The table lists the density of states near the Fermi level, distance to the site's neighbours and change in volume per atom of 9 point defects in crystals that contain titanium, as calculated at the LDA level with VASP 6.6.1.

```json
[
  {"crystal": "TiCo2", "crystal structure": "cubic Laves", "defect": "25% Sc", "DOS within 0.4 eV of the Fermi level (states/eV per atom)": 1.28, "mean distance to neighbours (Å)": 2.7602, "change in volume (%)": 2.15},
  {"crystal": "YTi2Ga4", "crystal structure": "I4/mmm", "defect": "25% Si", "DOS within 0.4 eV of the Fermi level (states/eV per atom)": 0.67, "mean distance to neighbours (Å)": 2.7050, "change in volume (%)": -2.05},
  {"crystal": "Ti4CN3", "crystal structure": "Pmmm", "defect": "8.33% Cl", "DOS within 0.4 eV of the Fermi level (states/eV per atom)": 0.39, "mean distance to neighbours (Å)": 2.3234, "change in volume (%)": 3.76},
  {"crystal": "TiSi", "crystal structure": "Pnma", "defect": "25% Mg", "DOS within 0.4 eV of the Fermi level (states/eV per atom)": 0.56, "mean distance to neighbours (Å)": 2.6792, "change in volume (%)": 4.96},
  {"crystal": "Y2Ti2SiGe", "crystal structure": "P4mm", "defect": "Sn-doped, cell of 24 atoms", "DOS within 0.4 eV of the Fermi level (states/eV per atom)": 1.08, "mean distance to neighbours (Å)": 2.9293, "change in volume (%)": 1.77},
  {"crystal": "TiCrP", "crystal structure": "P-62m", "defect": "16.7% As", "DOS within 0.4 eV of the Fermi level (states/eV per atom)": 0.60, "mean distance to neighbours (Å)": 2.3405, "change in volume (%)": 1.87},
  {"crystal": "TiN", "crystal structure": "rock salt", "defect": "W-doped, cell of 32 atoms", "DOS within 0.4 eV of the Fermi level (states/eV per atom)": 0.39, "mean distance to neighbours (Å)": 2.1199, "change in volume (%)": 0.50},
  {"crystal": "TiW", "crystal structure": "Cmmm", "defect": "25% Hf", "DOS within 0.4 eV of the Fermi level (states/eV per atom)": 1.19, "mean distance to neighbours (Å)": 2.7384, "change in volume (%)": 3.47},
  {"crystal": "Ti3Co3Si2Ge", "crystal structure": "P-62m", "defect": "16.7% As", "DOS within 0.4 eV of the Fermi level (states/eV per atom)": 0.75, "mean distance to neighbours (Å)": 2.4882, "change in volume (%)": 0.35}
]
```

Where the density of states near the Fermi level is higher, the distance to the site's neighbours is mostly larger too. Not every pair fits. For TiCo2 with 25% Sc the density of states near the Fermi level is 1.28 states/eV per atom and the distance to the site's neighbours is 2.7602 Å. For Sn-doped Y2Ti2SiGe they are 1.08 states/eV per atom and 2.9293 Å. The distance to the site's neighbours of TiCo2 with 25% Sc is smaller, although its density of states near the Fermi level is higher.